Crystals of space group Immm: volume per atom, minimum optical phonon frequency and maximum zone-centre phonon frequency without LO shift

We calculated the volume per atom, minimum optical phonon frequency and maximum zone-centre phonon frequency without LO shift for 10 crystals of space group Immm using SevenNet-0 in SevenNet, and the results are gathered in the table. Unlike the other columns, the mean atomic mass comes from the formula alone and needs no calculation.

| crystal | mean atomic mass (u) | volume per atom (Å³) | min. optical phonon at Γ (cm⁻¹) | max. phonon at Γ, no LO shift (cm⁻¹) |
|---|---|---|---|---|
| HfMo2N3 | 68.7 | 10.57 | −146.1 | 542 |
| Ca2ZnF6 | 28.8 | 12.90 | −47.2 | 388 |
| SiGe2SnO8 | 35.0 | 10.03 | −144.0 | 818 |
| Ca2MgF6 | 24.3 | 12.73 | −75.7 | 383 |
| HfNb2N3 | 67.7 | 11.37 | −123.3 | 445 |
| Sr2PbO3 | 71.7 | 18.39 | −167.7 | 453 |
| Sc3In2N5 | 43.5 | 12.11 | 110.8 | 534 |
| Mn5CoSi6 | 41.8 | 13.68 | 35.5 | 507 |
| YGa2N3 | 45.1 | 11.48 | −221.1 | 537 |
| Hf2SnO6 | 63.5 | 11.13 | −137.4 | 644 |

Looking down the table, you will see that a smaller volume per atom mostly comes with a higher maximum zone-centre phonon frequency without LO shift, although not in every case. Sr2PbO3 runs against this trend. Its maximum zone-centre phonon frequency without LO shift is higher than that of Ca2MgF6 (453 cm⁻¹ against 383 cm⁻¹), yet its volume per atom is larger (18.39 Å³ against 12.73 Å³). The largest volume per atom in the table belongs to Sr2PbO3, at 18.39 Å³. At the other end, SiGe2SnO8 has the smallest volume per atom, at 10.03 Å³. The 3 crystals that contain hafnium have a mean volume per atom of 11.02 Å³. The others average 13.05 Å³.

A word on the phonon frequencies listed here: any negative number marks an imaginary frequency, which tells us the structure is unstable in this form.